Below are 11 boron-doped crystals with their substitution energy and distance to the site's neighbours. All values were calculated with SevenNet-l3i5 using SevenNet 0.13.0.

\begin{tabular}{lrrrr}
\hline
crystal & crystal structure & defect & substitution energy (eV) & mean distance to neighbours (Å) \\
\hline
Ti2Pt2SiGe & R3m & B-doped, cell of 24 atoms & 2.407 & 2.51 \\
ScZr3N4 & Pm-3m & B-doped, cell of 32 atoms & 2.364 & 2.33 \\
Hf4CN2 & I4/mmm & B-doped, cell of 35 atoms & 2.508 & 2.33 \\
TiTa3C4 & Pm-3m & B-doped, cell of 32 atoms & 0.331 & 2.27 \\
HfNb2CN2 & P-3m1 & B-doped, cell of 24 atoms & 0.094 & 2.26 \\
TiC & rock salt & B-doped, cell of 32 atoms & 0.839 & 2.21 \\
Ti2CN & R-3m & B-doped, cell of 28 atoms & 2.769 & 2.18 \\
SiGe3 & P3m1 & B-doped, cell of 32 atoms & 1.221 & 2.11 \\
SiC & P3m1 & B-doped, cell of 40 atoms & 1.709 & 1.98 \\
MgSiO3 & C2/c & B-doped, cell of 40 atoms & 3.637 & 1.51 \\
LaCO & C2/m & B-doped, cell of 24 atoms & 1.371 & 1.38 \\
\hline
\end{tabular}

Among these, B-doped MgSiO3 has the highest substitution energy (3.637 eV) and B-doped HfNb2CN2 has the lowest substitution energy (0.094 eV). Sorting by distance to the site's neighbours doesn't bring the substitution energy into any clear order here.

Defects are treated as neutral here, and the energies are for atoms exchanged with the pure elements.